The table lists the surface energy, electron affinity, ionisation energy and mean nearest-neighbour distance of 15 films with (11-20) faces, calculated with PBEsol in VASP.

| crystal | crystal structure | film | surface energy (J/m²) | electron affinity (eV) | ionisation energy (eV) | mean nearest-neighbour distance (Å) |
|---|---|---|---|---|---|---|
| Al3GaO6(11-20) | R-3 | 9.7 Å | 1.712 | 4.296 | 7.4 | 1.822 |
| BeO(11-20) | wurtzite | 13.5 Å | 1.585 | 1.245 | 7.4 | 1.611 |
| Li2NbBiO6(11-20) | R-3 | 7.8 Å | 1.090 | 5.993 | 7.0 | 1.938 |
| AlGaHgO4(11-20) | R3m | 6.3 Å | 0.568 | 4.871 | 6.5 | 1.880 |
| Ga3As2N(11-20) | P3m1 | 3.7 Å | 0.260 | 3.474 | 5.5 | 2.128 |
| BeSiP2(11-20) | R3m | 9.0 Å | 1.068 | 5.308 | 5.3 | 2.144 |
| Cd3Se2S(11-20) | P-3m1 | 3.9 Å | 0.424 | 4.330 | 5.2 | 2.535 |
| GaAlSb2(11-20) | P3m1 | 4.3 Å | 0.488 | 3.873 | 5.2 | 2.609 |
| ZnHg4Te5(11-20) | R3m | 4.5 Å | 0.153 | 3.637 | 5.1 | 2.693 |
| InAs(11-20) | wurtzite | 10.7 Å | 0.481 | 4.207 | 5.0 | 2.619 |
| MgGeN2(11-20) | R3m | 9.6 Å | 1.219 | 4.152 | 4.9 | 1.855 |
| GeSnTeS(11-20) | R3m | 8.2 Å | 0.284 | 4.052 | 4.7 | 2.575 |
| ScGaN2(11-20) | P3m1 | 6.7 Å | 1.450 | 2.481 | 4.5 | 1.927 |
| Gd2SeO2(11-20) | P-3m1 | 5.8 Å | 1.092 | 2.759 | 4.1 | 2.352 |
| LaZnAgAs2(11-20) | P3m1 | 6.4 Å | 0.835 | 3.542 | 4.0 | 2.589 |

The extremes of surface energy are 1.712 J/m² for Al3GaO6(11-20) and 0.153 J/m² for ZnHg4Te5(11-20). As a rule, the surface energy is lower for the crystals whose mean nearest-neighbour distance is larger. Compare LaZnAgAs2(11-20) and Ga3As2N(11-20). The mean nearest-neighbour distance is 2.589 Å for LaZnAgAs2(11-20) and 2.128 Å for Ga3As2N(11-20), and the surface energy is 0.835 J/m² for LaZnAgAs2(11-20) and 0.260 J/m² for Ga3As2N(11-20). The crystal with the larger mean nearest-neighbour distance thus has the higher surface energy, against the tendency. The 5 crystals that contain oxygen have a mean surface energy of 1.209 J/m². The others average 0.666 J/m².